The table lists the substitution energy, change in volume per atom and distance to the site's neighbours of 8 germanium-doped crystals, calculated with PET-MAD-S 1.6+D3(BJ) in UPET.

| crystal | crystal structure | defect | substitution energy (eV) | change in volume (%) | mean distance to neighbours (Å) |
|---|---|---|---|---|---|
| AlGaSbAs | P3m1 | Ge-doped, −2% biaxial strain in the (0001) plane, cell of 36 atoms | 0.4 | -0.5 | 2.40 |
| Ga5AsP4 | Cm | Ge-doped, cell of 30 atoms | 1.1 | 0.1 | 2.35 |
| In3AsP2 | Pmm2 | Ge-doped, cell of 24 atoms | 1.5 | 0.2 | 2.57 |
| AlInAs2 | P-4m2 | Ge-doped, cell of 32 atoms | 1.3 | 0.3 | 2.47 |
| GaInCu2Se4 | I-4 | Ge-doped, cell of 32 atoms | 1.6 | 0.4 | 2.46 |
| GaCuTe2 | I-42d | Ge-doped, cell of 32 atoms | 1.3 | 0.5 | 2.68 |
| ScAlN2 | R-3m | Ge-doped, cell of 28 atoms | 3.5 | 0.7 | 2.06 |
| Cu3PSe4 | I-42m | Ge-doped, cell of 32 atoms | -0.8 | 0.8 | 2.37 |

The substitution energy ranged from -0.8 eV for Ge-doped Cu3PSe4 to 3.5 eV for Ge-doped ScAlN2. The values gave no indication of a clear link between the change in volume per atom and the substitution energy. A mean substitution energy of 0.6 eV was found for the 3 crystals that contain phosphorus, and one of 1.6 eV for the rest.

Only neutral defects were considered, with energies referenced to atoms exchanged with the pure elements.